Using CP2K with PBE, the formation energy and volume per atom were calculated for 8 crystals of space group Pm. The table below shows what came out.

| crystal | formation energy (eV/atom) | volume per atom (Å³) |
|---|---|---|
| Cd4TeSeS2 | -0.568 | 29.838 |
| Ga2In3SbAsP3 | -0.220 | 26.852 |
| ZnCd3Se2S2 | -0.659 | 26.446 |
| Zr4Ti3VSi8 | -0.778 | 16.257 |
| Ti3VSi3Ge | -0.610 | 14.836 |
| TaNbAs2O8 | -1.889 | 13.249 |
| LaLuAl2O6 | -2.995 | 12.451 |
| ZrWSi2O8 | -2.449 | 10.024 |

As a rule, crystals with a higher formation energy also have a larger volume per atom, though the rule does not hold in every case. Ga2In3SbAsP3 does not follow this pattern. Its formation energy of -0.220 eV/atom is higher than the -0.568 eV/atom of Cd4TeSeS2, yet its volume per atom, 26.852 Å³, is smaller than that of Cd4TeSeS2 (29.838 Å³). On average, the formation energy is -2.444 eV/atom for the 3 crystals that contain oxygen and -0.567 eV/atom for all the others. As a rule, PBE gives slightly larger volumes than measurement does, which makes the densities slightly too low.